UPET was used with PET-MAD-S 1.6 to calculate elastic constant C44, volume per atom and shear modulus. The calculations cover 11 crystals of two elements. The table below gives the results. The mean atomic mass is not a calculated result. It follows directly from the chemical formula.

```
crystal           C44 (GPa)  mean atomic mass (u)  volume per atom (Å³)  shear modulus (GPa)
InTe (rock salt)         11                 121.2                  30.3                 14.8
GaPb4 (I4/mmm)           10                 179.7                  29.0                  5.7
Si3Sb4 (I-43d)           29                  81.6                  27.7                 14.7
YCd (CsCl type)          45                 100.7                  26.1                 31.3
CaPd (CsCl type)         26                  73.2                  21.4                 23.9
Si3P4 (P31c)             32                  29.7                  20.7                 37.5
ZrAs (rock salt)         31                  83.1                  20.4                 54.6
Al2S3 (R-3c)             51                  30.0                  17.3                 57.2
Al5Pd (I4/mcm)           44                  40.2                  16.7                 49.4
Li3Au (Fm-3m)            25                  54.4                  15.3                 10.8
Cu3Pt2 (R-3m)            55                 116.2                  13.3                 76.1
```

Sorting by elastic constant C44 gives a rough picture of the shear modulus. Crystals with a higher elastic constant C44 mostly also have a higher shear modulus. Compare YCd with ZrAs. The elastic constant C44 is 45 GPa for YCd and 31 GPa for ZrAs, so it is higher for YCd. The shear modulus is 31.3 GPa for YCd and 54.6 GPa for ZrAs, which is lower for YCd. The shear modulus is highest for Cu3Pt2 (76.1 GPa) and lowest for GaPb4 (5.7 GPa).